Below are 9 crystals that contain tellurium with their volume per atom and formation energy, calculated with PBEsol using VASP.

```
crystal,structure,volume per atom (Å³),formation energy (eV/atom)
ReW2TeO12,Pmmm,13.80,-1.689
Ti4TeS7,R3m,19.44,-1.253
Ta4Te5Se,Pm,22.82,-0.391
Mg4TeS3,P3m1,24.88,-1.230
Cd3Te2Se,I4/mmm,25.65,-0.308
Cd4Te3Se,Pm-3m,25.99,-0.286
ZnSn4Te4Se,R3m,28.43,-0.277
ZnCuAgSnTe4,Ama2,29.53,-0.142
Zn3Hg3Te5Se,P3m1,30.27,-0.252
```

As a rule, a higher formation energy comes with a larger volume per atom here, with some exceptions. The tendency does not hold for Ta4Te5Se and Mg4TeS3. With -0.391 eV/atom, Ta4Te5Se has a higher formation energy than Mg4TeS3 (-1.230 eV/atom), while its volume per atom, 22.82 Å³, is smaller than that of Mg4TeS3 (24.88 Å³). Zn3Hg3Te5Se has the largest volume per atom in the table, at 30.27 Å³. ReW2TeO12 has the smallest volume per atom, at 13.80 Å³. A calculation like this says nothing about whether each crystal can be made. A few of them are known only on paper.